## Calculated effective electron mass and band gap of crystals of three elements

For this report I calculated the effective electron mass and band gap of 7 crystals of three elements, using PBEsol in GPAW 26.7.0, and the results are gathered in the table below. Prior to the calculations reported here, each structure was relaxed with LDA. The mean atomic mass is fixed by the formula, so it is not one of the calculated results.

| crystal | structure | electron mass (mₑ) | mean atomic mass (u) | band gap (eV) |
|---|---|---|---|---|
| H4NF | P6_3mc | 0.55 | 6.2 | 6.5 |
| AlGaO3 | R32 | 0.33 | 28.9 | 4.3 |
| SiPbF6 | R-3 | 0.85 | 43.7 | 5.6 |
| KGe3P3 | Pmc2_1 | 0.43 | 50.0 | 1.0 |
| ZrHf3O8 | P-4m2 | 0.88 | 62.9 | 4.3 |
| K2PtSe2 | Immm | 0.49 | 86.2 | 0.9 |
| Sr2IBr3 | P-6m2 | 0.42 | 90.3 | 3.2 |

Crystals whose band gap is larger mostly turn out to have a lower mean atomic mass. One exception concerns SiPbF6 and AlGaO3. The band gap is larger for SiPbF6 (5.6 eV) than for AlGaO3 (4.3 eV), while the mean atomic mass of SiPbF6, at 43.7 u, is higher than that of AlGaO3, at 28.9 u. H4NF comes out with the largest band gap in the table, 6.5 eV, whilst K2PtSe2 has the smallest band gap, 0.9 eV.